Using PBEsol in Quantum ESPRESSO, we calculated the formation energy and lattice parameter a of 13 crystals of space group Imma that contain oxygen, and the results are collected in the table below. The figure for mean atomic mass is no product of the calculations: the formula fixes it. Calculations of this kind cannot tell us whether all of these crystals can actually be made, and some of them exist only on paper.

```
crystal,formation energy (eV/atom),a (Å),mean atomic mass (u)
PdPbO2,-0.84,5.4463,86
BaPbO3,-1.80,6.0246,79
BaHfGe2O7,-2.37,6.7968,52
InCuSnO4,-1.24,6.0145,52
SrSnO3,-2.33,5.7119,51
MgTiPtO4,-2.04,5.7070,47
SrNbO3,-2.95,5.6673,46
SrZrO3,-3.40,5.7956,45
MnCdGeO4,-1.39,6.0199,43
Ca3GeO,-1.64,6.5996,42
AlInO3,-2.31,5.2526,38
Ca3SiO,-1.55,6.5832,33
MgZnGeO4,-1.97,5.8443,32
```

The lattice parameter a spans the range from 5.2526 Å for AlInO3 to 6.7968 Å for BaHfGe2O7. In this table, the formation energy does not rise or fall in any consistent way with the lattice parameter a. Those 4 crystals that contain germanium come out at 6.3152 Å for the mean lattice parameter a, and the remaining crystals at 5.8003 Å. SrZrO3 (5.7956 Å) and MgZnGeO4 (5.8443 Å) are a near match in lattice parameter a. In formation energy, however, they stand well apart, at -3.40 eV/atom and -1.97 eV/atom.